Table of density of states near the Fermi level, outward shift of the neighbours and maximum shift of a host atom for point defects in crystals that contain tin

The table below lists the density of states near the Fermi level, outward shift of the neighbours and maximum shift of a host atom I have calculated so far for 13 point defects in crystals that contain tin, using PBEsol in the unnamed plane-wave code.

\begin{tabular}{lrrrrr}
\hline
crystal & crystal structure & defect & DOS within 0.4 eV of the Fermi level (states/eV per atom) & mean outward shift of neighbours (Å) & max. shift of a host atom (Å) \\
\hline
Si4Sn3C3 & R3m & C vacancy (site 3 of 3), cell of 29 atoms & 0.2 & -1.2 & 1.222 \\
La5Sn3 & P6\_3/mcm & La vacancy (15-fold site), cell of 31 atoms & 1.1 & 0.0 & 0.376 \\
Si5Sn3 & P1 & Si-on-Sn antisite (next to 1 Si and 3 Sn), cell of 32 atoms & 0.1 & -0.2 & 0.187 \\
Cu2AuSn3 & C2/m & Cu-on-Sn antisite (next to 2 Au and 4 Cu), cell of 24 atoms & 0.3 & -0.1 & 0.180 \\
AuSn & Cmcm & Au-on-Sn antisite, −1.5\% biaxial strain in the (11-20) plane, cell of 32 atoms & 0.4 & 0.0 & 0.042 \\
SiGe7Sn2 & Cm & Sn vacancy (next to 3 Ge and 1 Si), cell of 29 atoms & 0.2 & -0.5 & 0.629 \\
AlCu6Sn & Pmm2 & Al vacancy, cell of 31 atoms & 0.3 & 0.0 & 0.028 \\
Si2Ge3Sn & P3m1 & Ge-on-Si antisite (site 1 of 2), cell of 24 atoms & 0.1 & 0.0 & 0.048 \\
Ni2Cu3AgSn2 & Pm & Sn vacancy (site 2 of 2), cell of 31 atoms & 0.5 & -0.3 & 2.466 \\
In5Sn & R32 & Sn-on-In antisite (next to 10 In and 2 Sn), +2\% biaxial strain in the (0001) plane, cell of 24 atoms & 0.5 & 0.0 & 0.020 \\
Ti2ZnSn & Pmmm & Sn vacancy, cell of 31 atoms & 0.9 & 0.0 & 0.150 \\
Ti3Sn & Cu3Au type & Ti vacancy, cell of 31 atoms & 1.5 & 0.0 & 0.026 \\
Pd5GeSn & P4/mmm & Pd-on-Sn antisite, cell of 28 atoms & 0.4 & 0.0 & 0.032 \\
\hline
\end{tabular}

As far as I can see, the outward shift of the neighbours tends to run against the maximum shift of a host atom: where the maximum shift of a host atom is larger, the outward shift of the neighbours is usually smaller. The trend fails for the La vacancy in La5Sn3 and the Cu-on-Sn antisite in Cu2AuSn3. The La vacancy in La5Sn3 leads in maximum shift of a host atom, 0.376 Å to 0.180 Å, and yet its outward shift of the neighbours of 0.0 Å is larger than the -0.1 Å of the Cu-on-Sn antisite in Cu2AuSn3.